For each of 14 point defects in crystals that contain gallium, we calculated the defect formation energy and outward shift of the neighbours with SevenNet-l3i5, using SevenNet 0.13.0, and the results are collected in the table below.

```
crystal	crystal structure	defect	defect formation energy (eV)	mean outward shift of neighbours (Å)
AlGa4InN6	P3m1	Ga vacancy (site 1 of 4), cell of 35 atoms	6.93	0.26
GaAlSb2	P3m1	Sb-on-Ga antisite (site 2 of 3), cell of 36 atoms	1.12	0.19
Ga3PO7	R3m	O vacancy (2-fold site), cell of 32 atoms	4.27	-0.24
GaAlN2	P3m1	Ga vacancy (site 3 of 3), cell of 47 atoms	6.99	0.20
AlGa2InO6	Cm	O vacancy (next to 1 Al and 2 Ga), cell of 29 atoms	5.07	-0.03
Al2GaInO6	R3	Al vacancy (site 1 of 2), cell of 39 atoms	11.06	0.25
Al5GaAsP5	Pmm2	P-on-Al antisite (next to 1 As and 3 P), cell of 24 atoms	2.24	0.02
Al2GaN3	P3m1	Ga-on-Al antisite (site 1 of 2), cell of 24 atoms	1.84	0.05
Hf3GaC	Cmcm	C vacancy, cell of 29 atoms	2.49	0.05
MnGa4	Im-3m	Ga-on-Mn antisite, cell of 30 atoms	2.74	0.08
AlGaPN	P3m1	Ga-on-N antisite, cell of 36 atoms	1.88	0.28
AlGaO3	C2/m	O vacancy (next to 2 Al and 1 Ga), cell of 29 atoms	6.25	-0.18
GaIn3N4	P3m1	In vacancy (site 2 of 3), cell of 31 atoms	6.36	0.13
Al4Ga3AsP6	R3m	Al vacancy (site 4 of 4), cell of 41 atoms	3.84	-0.20
```

There is no obvious tendency connecting outward shift of the neighbours and defect formation energy in this table, so one cannot be used to guess the other. At one end of the range is the Al vacancy in Al2GaInO6, whose defect formation energy is highest in the table at 11.06 eV, and at the other end is the Sb-on-Ga antisite in GaAlSb2, whose defect formation energy is lowest, at 1.12 eV. We treat every defect as neutral, and the defect energies assume that atoms are exchanged with the pure elements.